The table lists distance to the site's neighbours, maximum gap near the Fermi level and change in volume per atom for 8 point defects in crystals that contain calcium, calculated with r2SCAN+D4 in the unnamed code.

| crystal | crystal structure | defect | mean distance to neighbours (Å) | max. gap near the Fermi level (eV) | change in volume (%) |
|---|---|---|---|---|---|
| Sr2Ca2BiSbO | I4mm | As-doped, cell of 35 atoms | 3.28 | 1.176 | -1.5 |
| CaC2 | C2/m | N-doped, cell of 24 atoms | 1.18 | 2.283 | -1.5 |
| SrCa2F6 | I4/mmm | 10% In | 2.43 | 4.388 | 0.7 |
| CaCu2S2 | P-3m1 | As-doped, cell of 45 atoms | 2.37 | 1.546 | 0.8 |
| Ca2Ga2O5 | Ima2 | S-doped, cell of 36 atoms | 2.24 | 2.509 | 4.4 |
| Ca3SiO | Imma | P-doped, cell of 30 atoms | 2.59 | 0.505 | 7.1 |
| CaZn3O4 | R3m | 25% F | 2.16 | 0.827 | 7.3 |
| Ca2SiO4 | I4/mmm | 5% Se | 2.30 | 4.566 | 8.5 |

The maximum gap near the Fermi level spans 0.505 eV (P-doped Ca3SiO) to 4.566 eV (Ca2SiO4 with 5% Se). The distance to the site's neighbours and the maximum gap near the Fermi level show no clear relation in this table.